# Calculated mean nearest-neighbour distance and surface energy of films that contain scandium

This table gives calculated values of the mean nearest-neighbour distance and surface energy for 19 films that contain scandium. The calculations were carried out with PET-OMat-S in UPET 0.3.1.

| crystal | crystal structure | film | mean nearest-neighbour distance (Å) | surface energy (J/m²) |
|---|---|---|---|---|
| Sc3AlN4(11-20) | R-3m | 6.2 Å | 2.004 | 2.306 |
| YScAlN3(100) | C2/m | 4.8 Å | 2.028 | 2.041 |
| Sc2GeTe2Se2(010) | Imm2 | 14.2 Å | 2.695 | 0.183 |
| ScInN2(010) | C2/m | 4.9 Å | 2.203 | 2.085 |
| Y2Sc2InN5(100) | C2/m | 9.6 Å | 2.172 | 2.421 |
| ScS(110) | rock salt | 7.3 Å | 2.548 | 0.965 |
| ScPd7As2(100) | I4/mmm | 6.0 Å | 2.564 | 1.180 |
| Sc5NiAg4(110) | P4/mmm | 4.6 Å | 2.706 | 0.998 |
| ScInS3(10-10) | P6_3/mmc | 14.4 Å | 2.528 | 0.414 |
| MgScGe2(010) | Amm2 | 6.1 Å | 2.661 | 1.015 |
| ScCoSi(010) | Pnma | 5.9 Å | 2.407 | 1.938 |
| Y2ScInN4(110) | P4mm | 4.7 Å | 2.233 | 0.821 |
| ScNiSi(010) | Pnma | 4.0 Å | 2.371 | 1.710 |
| ScIn2N3(100) | Cmc2_1 | 16.0 Å | 2.115 | 1.337 |
| Sc3GaIn2N6(010) | C2/m | 4.8 Å | 2.142 | 1.937 |
| Sc6As2S(110) | C2/m | 14.1 Å | 2.621 | 1.257 |
| ScTaC2(11-20) | R-3m | 6.4 Å | 2.103 | 2.805 |
| ScVGe2(100) | Pmn2_1 | 3.7 Å | 2.602 | 1.204 |
| YScInN3(100) | C2/m | 14.7 Å | 2.216 | 2.100 |

The values of surface energy span the interval between Sc2GeTe2Se2(010), at 0.183 J/m², and ScTaC2(11-20), at 2.805 J/m². Crystals with a larger mean nearest-neighbour distance tend to have a lower surface energy, although the relation is not strict. Not every pair follows this rule. With 2.621 Å against 2.233 Å, Sc6As2S(110) has a larger mean nearest-neighbour distance than Y2ScInN4(110), but its surface energy is higher: 1.257 J/m² compared with 0.821 J/m². Grouping the table shows a difference in surface energy: a mean of 0.801 J/m² for the 3 crystals that contain germanium, and 1.645 J/m² for the rest.